# Results for zinc-doped crystals: distance to the site's neighbours and density of states near the Fermi level

Here you will find 10 zinc-doped crystals together with their distance to the site's neighbours and density of states near the Fermi level. Every value comes from a PBE calculation run in VASP 6.6.1.

| crystal | crystal structure | defect | mean distance to neighbours (Å) | DOS within 0.4 eV of the Fermi level (states/eV per atom) |
|---|---|---|---|---|
| Al3Ni2 | P-3m1 | Zn-doped, cell of 30 atoms | 2.683 | 0.316 |
| Ni2B | I4/mcm | Zn-doped, cell of 24 atoms | 2.510 | 0.561 |
| Al2NiCu | P4/mmm | Zn-doped, cell of 32 atoms | 2.764 | 0.230 |
| LiNiO2 | I4_1/amd | Zn-doped, cell of 32 atoms | 2.047 | 0.377 |
| Al2CoNi | P4/mmm | Zn-doped, cell of 32 atoms | 2.563 | 0.526 |
| MgAg3 | Cmmm | Zn-doped, cell of 32 atoms | 2.916 | 0.281 |
| ZrAl3 | I4/mmm | Zn-doped, cell of 32 atoms | 2.911 | 0.267 |
| AlNi | CsCl type | Zn-doped, cell of 32 atoms | 2.588 | 0.394 |
| FeCoSi4 | R-3m | Zn-doped, cell of 24 atoms | 2.484 | 0.439 |
| Cu3Pt | Cu3Au type | Zn-doped, cell of 32 atoms | 2.618 | 0.341 |

If you sort by density of states near the Fermi level, Zn-doped Ni2B comes out on top with 0.561 states/eV per atom, while Zn-doped Al2NiCu sits at the bottom with 0.230 states/eV per atom. Looking at distance to the site's neighbours and density of states near the Fermi level side by side, most crystals with a larger distance to the site's neighbours show a lower density of states near the Fermi level. An example that goes the other way: the distance to the site's neighbours of Zn-doped Al2CoNi (2.563 Å) is larger than that of Zn-doped LiNiO2 (2.047 Å), and still Zn-doped Al2CoNi has a higher density of states near the Fermi level, 0.526 states/eV per atom compared with 0.377 states/eV per atom.